The table lists the Poisson's ratio, bulk modulus and longitudinal speed of sound of 21 crystals that contain titanium, calculated with PET-OMAD-S in UPET.

```
crystal	structure	Poisson's ratio	bulk modulus (GPa)	longitudinal speed of sound (km/s)
TiO2	Pnma	0.198	33.7	5.024
Ti3AlB	Pm-3m	0.229	129.9	7.853
Ti5Se2S2	C2/m	0.246	70.0	4.986
Ti3Mo3P4C2	P-3m1	0.258	206.8	7.693
Ti5Se3S	Cm	0.260	89.3	5.364
TiNb3C4	Pm-3m	0.260	265.1	8.039
TiNbCN	P4/mmm	0.262	275.1	8.445
Zr3TiN4	Pm-3m	0.263	240.4	7.774
TiSF2	P4/mmm	0.275	97.7	7.691
TiAl2WSn2	Cc	0.284	90.2	4.512
TiAl6W	P4/mmm	0.285	124.9	6.213
TiAl2Ru3	P4/mmm	0.288	204.4	6.379
TiWN	P4/nmm	0.302	215.5	5.485
K2TiAs2	Ibam	0.319	23.0	3.452
Ti2FeRe	P4/mmm	0.326	200.9	5.468
TiB	rock salt	0.329	169.4	7.720
TiV2N	P4/nmm	0.337	197.6	7.006
TiNbMo4	P2/m	0.349	213.2	5.766
TiPdSi2	Pmn2_1	0.356	157.2	6.004
ZrTi2Mo2N5	C2/m	0.368	275.2	7.185
Ti3VSi2Ge2	Pmmm	0.392	132.8	5.539
```

The longitudinal speed of sound mostly increases together with the bulk modulus. The trend does not hold for TiWN and Ti3AlB. Although the bulk modulus of TiWN is higher (215.5 GPa compared with 129.9 GPa), its longitudinal speed of sound is lower, at 5.485 km/s against 7.853 km/s. A second exception is found for Ti2FeRe and TiSF2. Ti2FeRe has the higher bulk modulus of the two (200.9 GPa against 97.7 GPa), yet its longitudinal speed of sound is lower than that of TiSF2 (5.468 km/s against 7.691 km/s). The longitudinal speed of sound spans from 3.452 km/s for K2TiAs2 to 8.445 km/s for TiNbCN. The 3 crystals that contain carbon have a mean longitudinal speed of sound of 8.059 km/s, compared with 6.079 km/s for the others.